Calculated minimum direct gaps for crystals of space group P4/nmm

The values in the following table are the minimum direct gaps of 6 crystals of space group P4/nmm. I obtained them from WC calculations carried out in FLEUR. The structures used here had been relaxed beforehand with PBEsol, not with the method of the calculations themselves. Of the quantities listed, only the mean atomic mass is not a calculated value, because it is given by the formula.

| crystal | minimum direct gap (eV) | mean atomic mass (u) |
|---|---|---|
| NaLiS | 3.114 | 20.66 |
| KLiS | 3.199 | 26.03 |
| CaClF | 5.516 | 31.51 |
| NaMgAs | 1.010 | 40.74 |
| RbLiS | 2.954 | 41.49 |
| NaZnAs | 0.415 | 54.43 |

I find the largest minimum direct gap for CaClF and the smallest for NaZnAs, at 5.516 eV and 0.415 eV respectively. I see a general tendency for the mean atomic mass to be lower in crystals whose minimum direct gap is larger. The tendency does not hold for CaClF and NaLiS: with 5.516 eV the minimum direct gap of CaClF is larger than the 3.114 eV of NaLiS, while the mean atomic mass of CaClF, 31.51 u, is higher than that of NaLiS, 20.66 u. In the series NaLiS 3.114 eV, KLiS 3.199 eV, RbLiS 2.954 eV a single element descends its group, and the minimum direct gap rises at some steps and falls at others. Averaged over the 3 crystals that contain sodium, the minimum direct gap comes to 1.513 eV, against 3.890 eV for the rest.